For 8 crystals with the Heusler structure that contain tungsten, we calculated the formation energy and lattice parameter a with HSE06, using the unnamed code, and collect the results in the following table. The mean atomic mass in the table is not a result of the calculations. It follows directly from the chemical formula.

```
crystal  formation energy (eV/atom)  mean atomic mass (u)  a (Å)
Ta2WMo                      -0.1515                   160  6.428
TaW2Mo                      -0.0698                   161  6.371
Ta2RuW                      -0.4102                   162  6.371
Ta2IrW                      -0.3941                   184  6.390
TiTaW2                       0.0509                   149  6.390
V2FeW                        0.2187                    85  5.911
TiTa2W                       0.0102                   148  6.485
TaNbW2                      -0.0667                   160  6.436
```

The mean atomic mass does not follow the lattice parameter a in any obvious way here. The lattice parameter a ranges from 5.911 Å for V2FeW to 6.485 Å for TiTa2W.